The following table holds calculated values. It gives the band gaps for 13 crystals of space group Pm. The calculations used PBE0@PBE in GPAW 26.7.0. All structures had already been relaxed with PBE. This is a different method from the one used for the values. The mean atomic mass is fixed by the composition. It was not calculated.

| crystal | mean atomic mass (u) | band gap (eV) |
|---|---|---|
| Si7Ge | 33.7 | 1.708 |
| MgZn3O4 | 35.6 | 3.694 |
| SiGe5N8 | 35.9 | 4.449 |
| HfSi2N4 | 41.5 | 4.445 |
| Zr2HfSi2GeN8 | 43.0 | 4.095 |
| MgCdGe2O4 | 43.2 | 3.649 |
| HfGe5N8 | 46.7 | 3.548 |
| TaNbO5 | 50.6 | 4.313 |
| Ga8As3P5 | 58.6 | 2.299 |
| AlGa2InAs2P2 | 61.6 | 2.011 |
| ZnSn5Se5S | 90.5 | 1.979 |
| BeCd2HgTe4 | 118.1 | 1.966 |
| CsTl3Pb4Br12 | 126.7 | 4.237 |

Sorting these crystals by band gap gives no clear pattern in the mean atomic mass. Of the crystals in the table, 4 contain nitrogen. For these, the band gap averages 4.134 eV. For the rest, it averages 2.873 eV.